Crystals of space group I4/mmm: densities of states near the Fermi level

This table gives the densities of states near the Fermi level of 9 crystals of space group I4/mmm as calculated with AM05 in Quantum ESPRESSO 7.5. Before these calculations, the crystal structures had been relaxed with PBEsol. The mean atomic mass is given for reference and is obtained from the formula alone.

```
crystal        DOS within 0.2 eV of the Fermi level (states/eV per atom)  mean atomic mass (u)
MgReBiSb                                                             0.8                135.31
La2Sb                                                                1.3                133.19
Ba2Sb                                                                0.7                132.14
AgPd3                                                                1.3                106.78
BaAg2As2                                                             0.4                100.58
CuPd3                                                                1.3                 95.70
BaMn2As2                                                             0.2                 79.41
Ba2MnCu2Se2O2                                                        0.4                 71.85
MoSi2                                                                0.1                 50.71
```

- La2Sb and Ba2Sb have nearly the same mean atomic mass, 133.19 u and 132.14 u, but clearly different density of states near the Fermi level: 1.3 states/eV per atom against 0.7 states/eV per atom.
- The mean atomic mass and the density of states near the Fermi level move mostly in the same direction: a higher mean atomic mass usually goes with a higher density of states near the Fermi level.
- The mean atomic mass of Ba2Sb is higher than that of CuPd3, 132.14 u compared with 95.70 u, and still its density of states near the Fermi level is lower: 0.7 states/eV per atom for Ba2Sb, 1.3 states/eV per atom for CuPd3.
- The comparison of MgReBiSb with AgPd3 shows yet another exception of the same kind. With 135.31 u, MgReBiSb has the higher mean atomic mass (against 106.78 u for AgPd3), and still its density of states near the Fermi level, 0.8 states/eV per atom, is lower than the 1.3 states/eV per atom obtained for AgPd3.